## Table of calculated bulk modulus and refractive index for crystals that contain silver

We calculated the bulk modulus and refractive index of 16 crystals that contain silver using PBE as implemented in VASP, and the results are collected in the following table. Calculations of this kind do not show whether all of these crystals can be made, and some of them exist only on paper.

| crystal | structure | bulk modulus (GPa) | long-wavelength refractive index |
|---|---|---|---|
| Ag2SiF6 | Fm-3m | 33 | 1.59 |
| Li2AgF3 | P6_3/mcm | 57 | 1.72 |
| AgCl | rock salt | 42 | 2.22 |
| AlAgO2 | R-3m | 154 | 2.41 |
| AlGaAg2O4 | P-3m1 | 145 | 2.44 |
| KAgSnF6 | F-43m | 35 | 1.52 |
| Ag4Br3Cl | Pm-3m | 40 | 2.37 |
| NbAg3S4 | P-43m | 23 | 2.21 |
| LiAgCl2 | Pmn2_1 | 24 | 1.75 |
| ScAlAg2O4 | P-3m1 | 134 | 2.42 |
| LiTa2AgO6 | Cmmm | 158 | 2.47 |
| KLi2AgF4 | I-4 | 36 | 1.52 |
| GaAgO2 | P6_3/mmc | 136 | 2.47 |
| LiAgCl2 | P4/mmm | 37 | 1.99 |
| Cs2GaAgCl6 | P-3m1 | 10 | 1.69 |
| RbMg2AgF6 | P4/mmm | 72 | 1.55 |

Across the table, the refractive index generally follows the bulk modulus: where the bulk modulus is higher, the refractive index is usually higher too. This trend does not hold for every pair, however. Of RbMg2AgF6 and NbAg3S4, RbMg2AgF6 has the higher bulk modulus (72 GPa against 23 GPa), yet its refractive index (1.55) is lower than that of NbAg3S4 (2.21). A mean refractive index of 1.58 is found for the 5 crystals that contain fluorine, against 2.22 for the remaining crystals.